## Table of band gap, density, volume per atom and formation energy for crystals of three elements

The table lists the band gap, density, volume per atom and formation energy of 6 crystals of three elements, calculated with r2SCAN in VASP 6.6.1.

| crystal | band gap (eV) | density (g/cm³) | volume per atom (Å³) | formation energy (eV/atom) |
|---|---|---|---|---|
| La4Zr3O12 (R-3) | 4.502 | 6.463 | 13.81 | -3.82 |
| Li4SeS (R-3m) | 3.494 | 2.309 | 16.63 | -1.47 |
| Ca3MgTe8 (R-3) | 1.986 | 4.682 | 34.44 | -1.08 |
| Si5Sn2Pb (P-42m) | 0.203 | 4.720 | 25.73 | 0.22 |
| Nb8CN7 (C2/m) | 0.000 | 8.274 | 10.70 | -1.27 |
| MgReN2 (P6_3/mmc) | 0.000 | 10.137 | 9.77 | -0.45 |

Compared pair by pair, the crystal whose band gap is larger usually has the lower formation energy. The tendency does not hold for Si5Sn2Pb and Nb8CN7. Although Si5Sn2Pb has a larger band gap (0.203 eV against 0.000 eV), its formation energy of 0.22 eV/atom is higher than the -1.27 eV/atom of Nb8CN7.